Calculated maximum shift of a host atom and outward shift of the neighbours of silicon vacancies

The following table gives calculated values for 8 silicon vacancies. The maximum shift of a host atom and outward shift of the neighbours were computed with CHGNet 0.3.0, and all runs were performed with the chgnet package.

```
crystal   crystal structure                                                           defect  max. shift of a host atom (Å)  mean outward shift of neighbours (Å)
Si4SnC5                P3m1                       Si vacancy (site 3 of 4), cell of 29 atoms                            0.3                                 0.284
Si                      R-3                       Si vacancy (site 1 of 2), cell of 31 atoms                            1.1                                -0.362
CrSi2                P6_222                                     Si vacancy, cell of 26 atoms                            0.2                                -0.040
Si5SnC6                  Cm                       Si vacancy (site 1 of 5), cell of 35 atoms                            0.3                                 0.236
WMoSi3Ge               P4mm  Si vacancy (next to 1 Ge, 4 Mo, 4 Si and 1 W), cell of 23 atoms                            0.4                                -0.075
SiGe                   P3m1                       Si vacancy (site 1 of 6), cell of 47 atoms                            0.2                                -0.169
Si2Sn                    Pm                       Si vacancy (site 3 of 8), cell of 23 atoms                            0.2                                -0.072
ZrSiC2                  R3m                                     Si vacancy, cell of 27 atoms                            0.6                                 0.470
```

The outward shift of the neighbours ranges from -0.362 Å for the Si vacancy in Si to 0.470 Å for the Si vacancy in ZrSiC2. No clear relation between maximum shift of a host atom and outward shift of the neighbours is apparent in this table. The 3 crystals that contain carbon have a mean outward shift of the neighbours of 0.330 Å, compared with -0.144 Å for the others.